Point defects in crystals that contain carbon: gap between filled and empty levels and maximum shift of a host atom

This section reports gap between filled and empty levels and maximum shift of a host atom of 15 point defects in crystals that contain carbon, computed with PBEsol in VASP.

| crystal | crystal structure | defect | gap between filled and empty levels (eV) | max. shift of a host atom (Å) |
|---|---|---|---|---|
| MgCO3 | R-3c | O vacancy, cell of 29 atoms | 3.347 | 0.18 |
| CaCN2 | R-3m | C vacancy, −0.5% biaxial strain in the (0001) plane, cell of 31 atoms | 0.926 | 0.60 |
| ZrSiC2 | P3m1 | Si vacancy (site 2 of 2), cell of 31 atoms | 0.789 | 0.59 |
| TiSiC2 | P3m1 | C interstitial, +2% biaxial strain in the (0001) plane, cell of 33 atoms | 0.584 | 0.46 |
| SiC | P3m1 | Si vacancy (site 5 of 5), cell of 39 atoms | 0.449 | 0.32 |
| Si15C | Amm2 | Si vacancy (site 5 of 11), cell of 31 atoms | 0.000 | 0.48 |
| SiSnC2 | P3m1 | C vacancy (next to 1 Si), cell of 31 atoms | 0.000 | 0.10 |
| BC2N | Pmm2 | C-on-B antisite, cell of 32 atoms | 0.000 | 0.06 |
| Si4SnC5 | R3m | Si vacancy (site 4 of 4), cell of 39 atoms | 0.000 | 0.32 |
| GeSiC2 | P-4m2 | Ge-on-C antisite (next to 2 Ge and 2 Si), cell of 32 atoms | 0.000 | 0.26 |
| Si5SnC6 | P3m1 | Si vacancy (site 4 of 5), cell of 47 atoms | 0.000 | 0.37 |
| SiPbC2 | P3m1 | Li interstitial, cell of 37 atoms | 0.000 | 0.11 |
| AgCNO | R3m | Li interstitial, cell of 33 atoms | 0.000 | 3.29 |
| Al2CO | P-6m2 | Al vacancy (next to 3 C and 2 O), cell of 31 atoms | 0.000 | 0.19 |
| CsRbB2C14 | Imm2 | B interstitial, cell of 37 atoms | 0.000 | 0.70 |

The largest maximum shift of a host atom in the table belongs to the Li interstitial in AgCNO (3.29 Å), the smallest to the C-on-B antisite in BC2N (0.06 Å). In these data the gap between filled and empty levels is not a useful indicator of the maximum shift of a host atom.